### Table of basal-plane Drude plasma energy and phonon-limited resistivity at 300 K for crystals that contain platinum

Below are the basal-plane Drude plasma energy and phonon-limited resistivity at 300 K of 16 crystals that contain platinum, all computed with PBEsol using the unnamed code.

| crystal | structure | basal-plane Drude plasma energy (eV) | resistivity from phonons at 300 K (μΩ cm) |
|---|---|---|---|
| PtRu5 | R32 | 5.468 | 13 |
| CaPt5 | P6/mmm | 4.658 | 18 |
| AlCu2Pt | P-3m1 | 7.294 | 6 |
| Cu2PtRh | P4mm | 5.903 | 14 |
| Al3Pt2 | P-3m1 | 5.933 | 6 |
| Au3Pt | P-6m2 | 7.490 | 4 |
| Al3PtRu2 | P4/mmm | 5.934 | 9 |
| Pt2Sn | I4/mmm | 6.973 | 5 |
| CuPt3 | I4/mmm | 5.197 | 21 |
| NiPtGe | P4/nmm | 3.630 | 12 |
| Zn3Pt | P-6m2 | 6.443 | 9 |
| Al2PtMo | P4/mmm | 5.056 | 23 |
| Al4Pt | I4/mmm | 8.126 | 8 |
| TaAlCoPt | P4mm | 4.707 | 16 |
| PtSn | NiAs type | 7.953 | 8 |
| Al2CuPt | P3m1 | 6.072 | 8 |

Al4Pt has the highest basal-plane Drude plasma energy in the table, 8.126 eV, and NiPtGe the lowest basal-plane Drude plasma energy, 3.630 eV. Basal-plane Drude plasma energy and phonon-limited resistivity at 300 K mostly run opposite: a higher basal-plane Drude plasma energy usually comes with a lower phonon-limited resistivity at 300 K. CuPt3 and NiPtGe are an exception. With 5.197 eV against 3.630 eV, CuPt3 has the higher basal-plane Drude plasma energy, yet its phonon-limited resistivity at 300 K of 21 μΩ cm is higher than the 12 μΩ cm of NiPtGe. Similar basal-plane Drude plasma energy does not mean similar phonon-limited resistivity at 300 K: Cu2PtRh and Al3Pt2 have 5.903 eV and 5.933 eV, but 14 μΩ cm and 6 μΩ cm.